Poisson's ratio, bulk modulus, mean nearest-neighbour distance and elastic constant C44 across crystals that contain lanthanum

For 14 crystals that contain lanthanum, the Poisson's ratio, bulk modulus, mean nearest-neighbour distance and elastic constant C44 given below were calculated at the PET-OMAD-S level using UPET 0.3.1.

| crystal | Poisson's ratio | bulk modulus (GPa) | mean nearest-neighbour distance (Å) | C44 (GPa) |
|---|---|---|---|---|
| LaHg3 (Cu3Au type) | 0.36 | 48 | 3.306 | 23.1 |
| LaMg3 (Fm-3m) | 0.29 | 35 | 3.233 | 28.3 |
| LaAgPb2 (P4/nmm) | 0.33 | 51 | 3.145 | 17.2 |
| LaMg2Ag (Heusler) | 0.42 | 43 | 3.131 | 8.2 |
| La2Pd3Pt3 (P-4m2) | 0.23 | 139 | 2.926 | 135.0 |
| LaS (rock salt) | 0.37 | 102 | 2.912 | 14.0 |
| LaZn5 (P6/mmm) | 0.29 | 78 | 2.680 | 48.2 |
| LaGa3Pt (I4mm) | 0.35 | 91 | 2.610 | 31.4 |
| LaSc2S4I (P4/mmm) | 0.38 | 50 | 2.588 | 6.2 |
| Ca2LaPC (P4mm) | 0.31 | 47 | 2.476 | 20.8 |
| LaOF (R-3m) | 0.21 | 111 | 2.463 | 62.3 |
| La2ZnNiS6 (R-3) | 0.37 | 76 | 2.413 | 16.4 |
| La3Si2N3O4 (I-4m2) | 0.32 | 144 | 2.118 | 88.2 |
| LaB2C2 (P4/mbm) | 0.23 | 162 | 1.791 | 76.4 |

Of all entries, the elastic constant C44 is highest for La2Pd3Pt3, at 135.0 GPa, and lowest for LaSc2S4I, at 6.2 GPa. The table shows Poisson's ratio and elastic constant C44 moving in opposite directions: where the Poisson's ratio is higher, the elastic constant C44 is mostly lower. The tendency does not hold for LaGa3Pt and Ca2LaPC. Although LaGa3Pt has a higher Poisson's ratio (0.35, against 0.31 for Ca2LaPC), its elastic constant C44 of 31.4 GPa is higher than the 20.8 GPa of Ca2LaPC. A further exception concerns La3Si2N3O4 and LaMg3. La3Si2N3O4 has the higher Poisson's ratio (0.32 against 0.29), yet its elastic constant C44 (88.2 GPa) is higher than that of LaMg3 (28.3 GPa). For the 3 crystals that contain sulfur, the elastic constant C44 averages 12.2 GPa. The remaining crystals average 49.0 GPa.